Using CP2K 2026.2, the maximum atomic spin moment and gap between filled and empty levels of 17 point defects in crystals that contain oxygen were calculated with LDA. The results are set out in the table below. The calculations use structures that had previously been relaxed with HSE06.

```json
[
  {"crystal": "SnO2", "crystal structure": "Pbcn", "defect": "12.5% Mn", "max. spin moment of an atom (μB)": 2.863, "gap between filled and empty levels (eV)": 1.204},
  {"crystal": "GeO2", "crystal structure": "P3_121", "defect": "Fe-doped, cell of 27 atoms", "max. spin moment of an atom (μB)": 3.158, "gap between filled and empty levels (eV)": 0.663},
  {"crystal": "CaAl2O4", "crystal structure": "P2_1/m", "defect": "Hg-doped, cell of 56 atoms", "max. spin moment of an atom (μB)": 0.249, "gap between filled and empty levels (eV)": 0.500},
  {"crystal": "KZn2BBr2O3", "crystal structure": "R32", "defect": "As-doped, cell of 36 atoms", "max. spin moment of an atom (μB)": 0.659, "gap between filled and empty levels (eV)": 0.452},
  {"crystal": "MgVO3", "crystal structure": "Cmcm", "defect": "S-doped, cell of 40 atoms", "max. spin moment of an atom (μB)": 1.167, "gap between filled and empty levels (eV)": 0.411},
  {"crystal": "ScVO4", "crystal structure": "I4_1/a", "defect": "In-doped, cell of 24 atoms", "max. spin moment of an atom (μB)": 0.642, "gap between filled and empty levels (eV)": 0.409},
  {"crystal": "ZnGeO3", "crystal structure": "R3c", "defect": "P-doped, cell of 40 atoms", "max. spin moment of an atom (μB)": 0.677, "gap between filled and empty levels (eV)": 0.380},
  {"crystal": "LaVO4", "crystal structure": "P2_1/c", "defect": "P-doped, cell of 24 atoms", "max. spin moment of an atom (μB)": 0.673, "gap between filled and empty levels (eV)": 0.328},
  {"crystal": "CdSnO3", "crystal structure": "R3c", "defect": "F interstitial, cell of 41 atoms", "max. spin moment of an atom (μB)": 0.545, "gap between filled and empty levels (eV)": 0.319},
  {"crystal": "Al2O3", "crystal structure": "C2/m", "defect": "As-doped, cell of 60 atoms", "max. spin moment of an atom (μB)": 0.647, "gap between filled and empty levels (eV)": 0.312},
  {"crystal": "ZrO2", "crystal structure": "Pca2_1", "defect": "Sb-doped, cell of 48 atoms", "max. spin moment of an atom (μB)": 0.449, "gap between filled and empty levels (eV)": 0.263},
  {"crystal": "YGaO3", "crystal structure": "P6_3cm", "defect": "P-doped, cell of 30 atoms", "max. spin moment of an atom (μB)": 0.568, "gap between filled and empty levels (eV)": 0.238},
  {"crystal": "CaGe2O5", "crystal structure": "Pbam", "defect": "P-doped, cell of 32 atoms", "max. spin moment of an atom (μB)": 0.789, "gap between filled and empty levels (eV)": 0.227},
  {"crystal": "Y2O3", "crystal structure": "C2/m", "defect": "Ge-doped, cell of 45 atoms", "max. spin moment of an atom (μB)": 1.258, "gap between filled and empty levels (eV)": 0.217},
  {"crystal": "Bi2SeO2", "crystal structure": "I4/mmm", "defect": "Fe-doped, cell of 25 atoms", "max. spin moment of an atom (μB)": 3.919, "gap between filled and empty levels (eV)": 0.172},
  {"crystal": "InAgSe2O8", "crystal structure": "C2/m", "defect": "F-doped, cell of 48 atoms", "max. spin moment of an atom (μB)": 0.416, "gap between filled and empty levels (eV)": 0.169},
  {"crystal": "Mg2V2O7", "crystal structure": "C2/m", "defect": "O vacancy (4-fold site), cell of 32 atoms", "max. spin moment of an atom (μB)": 0.893, "gap between filled and empty levels (eV)": 0.081}
]
```

The gap between filled and empty levels ranges from 0.081 eV for the O vacancy in Mg2V2O7 to 1.204 eV for SnO2 with 12.5% Mn. Knowing the gap between filled and empty levels of a crystal in this table tells us little about its maximum atomic spin moment. Compare Fe-doped Bi2SeO2 and F-doped InAgSe2O8. Their gap between filled and empty levels is almost equal, at 0.172 eV and 0.169 eV, whereas the maximum atomic spin moment is 3.919 μB for the one and 0.416 μB for the other.